Calculated work function, density of states near the Fermi level and mean nearest-neighbour distance of films that contain ruthenium

Listed here are the work function, density of states near the Fermi level and mean nearest-neighbour distance of 10 films that contain ruthenium, as obtained from PBEsol calculations run in VASP.

```
crystal        crystal structure                     film  work function (eV)  DOS within 0.2 eV of the Fermi level (states/eV per atom)  mean nearest-neighbour distance (Å)
Ni3Ru(100)                  Pmmn                    8.2 Å               5.245                                                       1.73                               2.4588
Ir3Ru2(001)                    –  10 Å, Ru at the surface               5.168                                                       1.17                               2.6248
PdRu2(0001)                    –  13 Å, Pd at the surface               5.124                                                       1.04                               2.6229
Fe2NiRu(110)              P4/mmm                    6.3 Å               5.063                                                       1.55                               2.4284
AuPt3Ru(001)                   –  14 Å, Au at the surface               4.849                                                       1.23                               2.6939
Ru2P(111)           antifluorite                   12.7 Å               4.767                                                       1.27                               2.3605
AlCo3Ru2(100)                  –   9 Å, Al at the surface               4.478                                                       1.24                               2.4354
MgZrInRu(110)               P4mm                   11.6 Å               4.136                                                       0.71                               2.7434
RuPb2(100)                rutile                   10.1 Å               3.958                                                       0.70                               2.6621
Ba2RuO4(001)              I4/mmm                    6.7 Å               2.051                                                       0.60                               2.2146
```

The work function ranges from 2.051 eV for Ba2RuO4(001) to 5.245 eV for Ni3Ru(100). Crystals with a higher density of states near the Fermi level mostly have a larger work function as well. The tendency does not hold for Ru2P(111) and Ir3Ru2(001). With 1.27 states/eV per atom against 1.17 states/eV per atom, Ru2P(111) has the higher density of states near the Fermi level, but with 4.767 eV against 5.168 eV, its work function is smaller.